**Band gap and mean nearest-neighbour distance of films that contain copper**

This table lists the band gap and mean nearest-neighbour distance of 15 films that contain copper. All values were calculated with r2SCAN+D3(BJ)-ATM in the unnamed code.

| crystal | crystal structure | film | band gap (eV) | mean nearest-neighbour distance (Å) |
|---|---|---|---|---|
| CuPd3Sn4(10-10) | P-3m1 | 10.7 Å | 0.0 | 2.67 |
| Cu2Ag3(101) | P4/nmm | 11.2 Å | 0.0 | 2.63 |
| Al2Cu(010) | Cmcm | 5.8 Å | 0.0 | 2.60 |
| AlCu8(110) | I4/mmm | 10.8 Å | 0.0 | 2.50 |
| ThCu2Si2(100) | I4/mmm | 8.2 Å | 0.0 | 2.49 |
| SrCu2S2(100) | I4/mmm | 11.2 Å | 0.6 | 2.40 |
| AlCuSe2(110) | I-42d | 8.0 Å | 1.7 | 2.35 |
| Cu2GeS3(010) | Cc | 11.3 Å | 0.7 | 2.22 |
| GaCuS2(100) | Pmn2_1 | 5.7 Å | 1.1 | 2.21 |
| Sr2ZnCu2S2O2(100) | I4/mmm | 4.0 Å | 0.4 | 2.20 |
| CuBSe2(110) | I-42d | 7.4 Å | 1.3 | 2.10 |
| ScIn2Cu3O6(010) | C2/m | 14.8 Å | 0.8 | 1.89 |
| GaCuO2(10-10) | P6_3/mmc | 13.1 Å | 1.0 | 1.87 |
| CuScO2(11-20) | R-3m | 9.6 Å | 2.6 | 1.87 |
| AlGaCu2O4(11-20) | P-3m1 | 5.9 Å | 1.3 | 1.82 |

The mean nearest-neighbour distance ranges from 1.82 Å for AlGaCu2O4(11-20) to 2.67 Å for CuPd3Sn4(10-10). As a rule, the mean nearest-neighbour distance is smaller where the band gap is larger. This is a tendency, not a strict law. Compare AlCuSe2(110) with ScIn2Cu3O6(010). Although AlCuSe2(110) has the larger band gap (1.7 eV, against 0.8 eV), its mean nearest-neighbour distance of 2.35 Å is larger than the 1.89 Å of ScIn2Cu3O6(010).